Table of minimum direct gap, effective electron mass and effective hole mass for crystals that contain titanium

The following table gives calculated values for 7 crystals that contain titanium: the minimum direct gap, effective electron mass and effective hole mass, obtained with LDA in SIESTA. The crystal structures were relaxed beforehand with PBE. Note on the mass column: these values follow from the formulas and are not calculated results.

```
crystal     structure  minimum direct gap (eV)  mean atomic mass (u)  electron mass (mₑ)  hole mass (mₑ)
Ba2ZrTiO6      P4/mmm                     2.19                    51                 0.6            1.24
Ca2TiSnO6      P4/mmm                     2.38                    34                 0.6            1.40
Ba2SrTi3O9         Pm                     2.72                    43                 0.8            1.44
ZrTiGe2O6      P4/mmm                     1.45                    38                 0.3            1.54
KScTi2O6         Amm2                     3.04                    28                 5.4            1.66
TiSiO4        P-42_1m                     1.40                    23                 2.0            1.85
ZrTiO4       I4_1/amd                     3.24                    34                 1.2            3.07
```

The largest effective hole mass belongs to ZrTiO4, at 3.07 mₑ. The smallest effective hole mass belongs to Ba2ZrTiO6, at 1.24 mₑ. There is a general trend in the table. When the effective hole mass is larger, the mean atomic mass is in most cases lower. An exception can be seen in ZrTiGe2O6 and Ca2TiSnO6. With an effective hole mass of 1.54 mₑ against 1.40 mₑ, ZrTiGe2O6 has the larger effective hole mass, and still its mean atomic mass is higher: 38 u against 34 u for Ca2TiSnO6.